The values in the table were obtained from SevenNet-0 calculations in SevenNet and cover the maximum zone-centre phonon frequency without LO shift and lattice parameter a of 12 crystals of space group C222 that contain oxygen. Unlike the other columns, the mean atomic mass did not come from the calculations. It followed directly from the formula.

```
crystal    mean atomic mass (u)  max. phonon at Γ, no LO shift (cm⁻¹)  a (Å)
ZrHfNb2O8                  48.6                                 658.4  5.707
Zr2HfNbO8                  48.5                                 642.6  5.692
Zr2HfSiO8                  43.1                                 830.2  5.513
TaNbV2O8                   42.0                                 811.4  5.557
Ti3WO8                     38.0                                 672.1  5.446
Ti3TaO8                    37.7                                 730.0  5.481
ZrGe2O6                    36.9                                 965.9  5.467
Ti2GeO6                    29.4                                 971.2  5.710
Ti3VO8                     26.9                                 753.1  5.372
Ti2CO6                     22.6                                1166.6  5.534
TiSi2O6                    22.2                                1129.0  5.171
TiC2O6                     18.7                                1174.9  4.288
```

Of the crystals in the table, TiC2O6 had the highest maximum zone-centre phonon frequency without LO shift, at 1174.9 cm⁻¹, and Zr2HfNbO8 the lowest maximum zone-centre phonon frequency without LO shift, at 642.6 cm⁻¹. Across the table, the mean atomic mass was generally lower for crystals whose maximum zone-centre phonon frequency without LO shift was higher.

The tendency did not hold for Zr2HfSiO8 and Ti3TaO8. Although the maximum zone-centre phonon frequency without LO shift of Zr2HfSiO8 was higher (830.2 cm⁻¹, compared with 730.0 cm⁻¹), its mean atomic mass came out higher (43.1 u, compared with 37.7 u). Among the crystals in the table, 3 contain niobium. Their mean maximum zone-centre phonon frequency without LO shift came to 704.1 cm⁻¹, while the remaining crystals averaged 932.6 cm⁻¹.